Calculated ionisation energy, band gap and electron affinity for films with (110) faces

Here are 10 films with (110) faces. For each one we give the ionisation energy, band gap and electron affinity, calculated with PBEsol in CP2K. Before these calculations, the structures had been relaxed with PBE.

```
crystal           crystal structure    film  ionisation energy (eV)  band gap (eV)  electron affinity (eV)
AgIO4(110)                    I-42m  14.7 Å                   6.765           0.35                   6.413
SiO2(110)                    C222_1  13.1 Å                   6.528           1.49                   5.040
InAlN2(110)                   I-42d   5.0 Å                   5.063           0.61                   4.453
MgZnCd2S2O2(110)               Amm2   8.7 Å                   5.595           1.17                   4.427
InP(110)                zinc blende  12.6 Å                   5.318           0.96                   4.356
BN(110)                 zinc blende  10.3 Å                   6.648           2.37                   4.274
LiInTe2(110)                  I-42d   4.6 Å                   5.538           1.63                   3.908
In2AsP(110)                   I-42d   4.3 Å                   5.245           1.68                   3.562
AgBiO2(110)                  Pmc2_1  10.6 Å                   4.339           1.47                   2.867
CsH(110)                  CsCl type   8.2 Å                   2.761           2.07                   0.689
```

Of all crystals here, AgIO4(110) has the highest ionisation energy: 6.765 eV. CsH(110) has the lowest ionisation energy: 2.761 eV. Compare the ionisation energy with the electron affinity. On the whole, a higher ionisation energy comes with a larger electron affinity. Compare BN(110) with InAlN2(110). The ionisation energy is 6.648 eV for BN(110) and 5.063 eV for InAlN2(110). By the tendency, you would expect the opposite of what we find: the electron affinity of BN(110) is smaller, 4.274 eV against 4.453 eV.